### Density of states near the Fermi level, mean nearest-neighbour distance and work function of films that contain carbon

Listed below are the density of states near the Fermi level, mean nearest-neighbour distance and work function of 10 films that contain carbon, as calculated with PBEsol in VASP 6.6.1.

\begin{tabular}{lrrrrr}
\hline
crystal & crystal structure & film & DOS within 0.2 eV of the Fermi level (states/eV per atom) & mean nearest-neighbour distance (Å) & work function (eV) \\
\hline
Fe2C(001) & Pnnm & 4.2 Å & 1.0 & 1.8608 & 4.69 \\
ZrTiCN(110) & P4/mmm & 9.0 Å & 0.3 & 2.1373 & 3.20 \\
V2SiC(11-20) & R-3m & 7.2 Å & 0.9 & 2.0994 & 3.96 \\
Si4GeC(010) & Imm2 & 5.5 Å & 0.3 & 2.1131 & 4.84 \\
NbWC(11-20) & P3m1 & 4.6 Å & 0.9 & 2.0706 & 3.76 \\
Nb3CN2(001) & Immm & 9.4 Å & 0.5 & 2.1244 & 3.47 \\
Hf4NbC5(110) & I4/mmm & 6.9 Å & 0.2 & 2.2273 & 3.78 \\
Mo2C(001) & Pbcn & 7.8 Å & 0.8 & 2.0587 & 3.75 \\
Ta2Nb4C3(10-10) & – & 8 Å, Ta at the surface & 0.9 & 2.1347 & 3.74 \\
NbC(001) & – & 11 Å, Nb at the surface & 0.4 & 2.1781 & 3.80 \\
\hline
\end{tabular}

In most cases, the crystal with the larger mean nearest-neighbour distance has the lower density of states near the Fermi level. An exception: V2SiC(11-20) has a mean nearest-neighbour distance of 2.0994 Å and Mo2C(001) one of 2.0587 Å, so the mean nearest-neighbour distance of V2SiC(11-20) is larger. Even so, the density of states near the Fermi level of V2SiC(11-20) (0.9 states/eV per atom) is higher than that of Mo2C(001) (0.8 states/eV per atom). Nb3CN2(001) has a mean nearest-neighbour distance of 2.1244 Å and Ta2Nb4C3(10-10) one of 2.1347 Å, nearly the same. The density of states near the Fermi level, however, comes out as 0.5 states/eV per atom for Nb3CN2(001) and 0.9 states/eV per atom for Ta2Nb4C3(10-10).